# Calculated elastic constant C11, mean nearest-neighbour distance and density for crystals of the Cu3Au type

This entry collects elastic constant C11, mean nearest-neighbour distance and density of 11 crystals of the Cu3Au type, each obtained with PBE in SIESTA.

| crystal | C11 (GPa) | mean nearest-neighbour distance (Å) | density (g/cm³) |
|---|---|---|---|
| Ni3Si | 330.41 | 2.479 | 7.87 |
| Fe3Pd | 130.99 | 2.638 | 8.76 |
| FePd3 | 211.65 | 2.751 | 10.58 |
| TaIr3 | 526.16 | 2.775 | 20.82 |
| Li3Cu | 40.55 | 2.775 | 2.32 |
| Pd3Pt | 228.88 | 2.781 | 14.03 |
| Cd3Cu | 89.85 | 2.972 | 8.97 |
| HfAg3 | 117.04 | 3.002 | 10.90 |
| InAg3 | 96.66 | 3.005 | 9.48 |
| Mg3Hg | 74.24 | 3.094 | 5.42 |
| Mg3Sn | 81.65 | 3.183 | 3.49 |

The elastic constant C11 ranges from 40.55 GPa for Li3Cu to 526.16 GPa for TaIr3. The elastic constant C11 tends to follow the density: a higher density usually comes with a higher elastic constant C11. The tendency does not hold for HfAg3 and Ni3Si. With a higher density (10.90 g/cm³ against 7.87 g/cm³), HfAg3 still has a lower elastic constant C11 (117.04 GPa against 330.41 GPa).